This table gives calculated values of the lattice parameter a and density for 12 crystals of space group P3m1 that contain antimony. The calculations used RPBE and were carried out in GPAW 26.7.0. The mean atomic mass given in the table is not a result of the calculations. It follows directly from the chemical formula.

| crystal | a (Å) | mean atomic mass (u) | density (g/cm³) |
|---|---|---|---|
| Ag2AuSb | 3.1745 | 133.62 | 10.5 |
| Pb2SbBr | 4.6447 | 154.02 | 6.1 |
| Pb2SbCl | 4.6026 | 142.90 | 5.9 |
| In2SbAs | 4.5634 | 106.58 | 5.2 |
| GaInSb2 | 4.5785 | 107.02 | 5.2 |
| Ga2SbAs | 4.2706 | 84.03 | 5.0 |
| In2SbP | 4.4758 | 95.59 | 5.0 |
| Ga2InSbP2 | 4.2145 | 73.00 | 4.6 |
| Al2InSb3 | 4.5312 | 89.01 | 4.5 |
| Ga2BSbP2 | 3.8826 | 55.66 | 4.4 |
| AlGa2SbP2 | 4.0965 | 58.36 | 4.0 |
| Al2SbAs | 4.2499 | 62.66 | 3.8 |

Crystals with a higher mean atomic mass generally have a larger lattice parameter a as well, although the relation is not strict. Ag2AuSb and Ga2SbAs do not follow the tendency. The mean atomic mass is 133.62 u for Ag2AuSb and 84.03 u for Ga2SbAs, so higher for Ag2AuSb, while the lattice parameter a of Ag2AuSb (3.1745 Å) is smaller than that of Ga2SbAs (4.2706 Å). The values of the lattice parameter a span the interval between 3.1745 Å, found for Ag2AuSb, and 4.6447 Å, found for Pb2SbBr.

The volumes given by RPBE are typically a little too large, and the resulting densities accordingly a little too low. Computations of this nature leave open whether every one of these crystals can be produced, and a number of them remain theoretical.